# The density and lattice parameter a of crystals of space group P6/mmm that contain platinum

Here the calculated density and lattice parameter a are shown for 9 crystals of space group P6/mmm that contain platinum. The values come from PBEsol calculations carried out in GPAW. The mean atomic mass follows from the formula of each crystal, so it is known before any calculation is run.

| crystal | mean atomic mass (u) | density (g/cm³) | a (Å) |
|---|---|---|---|
| LuPt5 | 191.73 | 18.1 | 5.24 |
| LaPt5 | 185.72 | 16.9 | 5.38 |
| YPt5 | 177.38 | 16.6 | 5.28 |
| ScPt5 | 170.06 | 16.4 | 5.19 |
| SrPt5 | 177.17 | 16.0 | 5.41 |
| CaPt5 | 169.25 | 15.7 | 5.32 |
| YPt4B | 146.67 | 15.4 | 5.37 |
| NaPt3B | 123.81 | 14.1 | 5.53 |
| ZrPt6Si6 | 110.02 | 11.9 | 5.45 |

In this table, a larger lattice parameter a mostly goes along with a lower density. ScPt5 and LaPt5 are one counterexample. The lattice parameter a of LaPt5 (5.38 Å) is larger than that of ScPt5 (5.19 Å), but the density of LaPt5 (16.9 g/cm³) is higher than that of ScPt5 (16.4 g/cm³). The comparison of SrPt5 with YPt4B gives a further exception. Although SrPt5 reaches a larger lattice parameter a of 5.41 Å, compared with 5.37 Å for YPt4B, its density (16.0 g/cm³) is higher than that of YPt4B (15.4 g/cm³). The series ScPt5 5.19 Å, YPt5 5.28 Å, LaPt5 5.38 Å differs only in one element, taken further down the same group each time. Along it, the lattice parameter a increases at every step.